**Crystals of space group I4/mmm: density of states near the Fermi level, degree of spin polarisation near the Fermi level and net spin moment per atom**

We calculated the density of states near the Fermi level, degree of spin polarisation near the Fermi level and net spin moment per atom of 11 crystals of space group I4/mmm. The method was PBEsol. The calculations ran in FLEUR MaX-R8.1. Note the difference between the columns. The mean atomic mass follows from the formula, not from the calculations.

| crystal | DOS within 0.2 eV of the Fermi level (states/eV per atom) | degree of spin polarisation (%) | mean atomic mass (u) | net moment per atom (μB) |
|---|---|---|---|---|
| ErPt2Si2 | 3.648 | 82.8 | 123 | 0.5 |
| NdNi2Si2 | 3.313 | 74.9 | 64 | 0.7 |
| NdZn2Si2 | 2.962 | 85.4 | 66 | 0.7 |
| CoNi3 | 1.285 | 74.6 | 59 | 0.9 |
| Fe4Pt | 1.087 | 43.0 | 84 | 2.2 |
| FeCo2Pd | 0.959 | 68.8 | 70 | 1.6 |
| Fe4CoNi3 | 0.891 | 27.6 | 57 | 1.6 |
| Ti3Co2Cu2 | 0.806 | 32.2 | 56 | 0.1 |
| Fe2Si | 0.744 | 32.3 | 47 | 0.7 |
| LaCo2P2 | 0.738 | 36.7 | 64 | 0.2 |
| CsMn2P2 | 0.662 | 64.8 | 61 | 0.7 |

The highest degree of spin polarisation near the Fermi level in the table belongs to NdZn2Si2, at 85.4 %. The lowest belongs to Fe4CoNi3, at 27.6 %. Crystals with a higher density of states near the Fermi level mostly have a higher degree of spin polarisation near the Fermi level as well.

Not every pair follows the trend. For Fe4CoNi3, the density of states near the Fermi level is 0.891 states/eV per atom and the degree of spin polarisation near the Fermi level is 27.6 %. For CsMn2P2, they are 0.662 states/eV per atom and 64.8 %. So Fe4CoNi3 has the higher density of states near the Fermi level but the lower degree of spin polarisation near the Fermi level. The mean degree of spin polarisation near the Fermi level is 42.9 % for the 4 crystals that contain iron. It is 64.5 % for the others.